**Tabulated defect formation energy, maximum shift of a host atom, density of states near the Fermi level and outward shift of the neighbours of point defects in crystals that contain gallium**

This table collects the defect formation energy, maximum shift of a host atom, density of states near the Fermi level and outward shift of the neighbours of 6 point defects in crystals that contain gallium. Each value was calculated in Quantum ESPRESSO 7.5 with PBE.

| crystal | crystal structure | defect | defect formation energy (eV) | max. shift of a host atom (Å) | DOS within 0.4 eV of the Fermi level (states/eV per atom) | mean outward shift of neighbours (Å) |
|---|---|---|---|---|---|---|
| Ga2SbAs | R3m | As vacancy, cell of 27 atoms | 2.493 | 2.5 | 0.25 | -0.6 |
| Al2Ga4PN5 | P3m1 | Ga vacancy (site 3 of 4), cell of 35 atoms | -0.692 | 0.5 | 0.07 | -0.3 |
| AlGaNi2 | Heusler | Al-on-Ni antisite, cell of 32 atoms | 1.453 | 0.1 | 0.39 | 0.1 |
| GaMo6Sb | Pm-3 | Sb vacancy, cell of 31 atoms | 1.871 | 0.1 | 0.54 | -0.1 |
| Li4Ga2PdPt | R3m | Ga-on-Pt antisite, cell of 32 atoms | 1.251 | 0.1 | 0.33 | 0.0 |
| GaPb3 | P6_3/mmc | Pb-on-Ga antisite, cell of 24 atoms | -0.247 | 0.1 | 0.56 | 0.1 |

For most pairs of crystals, the one with the larger maximum shift of a host atom has the smaller outward shift of the neighbours.

All defects are treated as neutral, with energies given for atoms exchanged with the pure elements.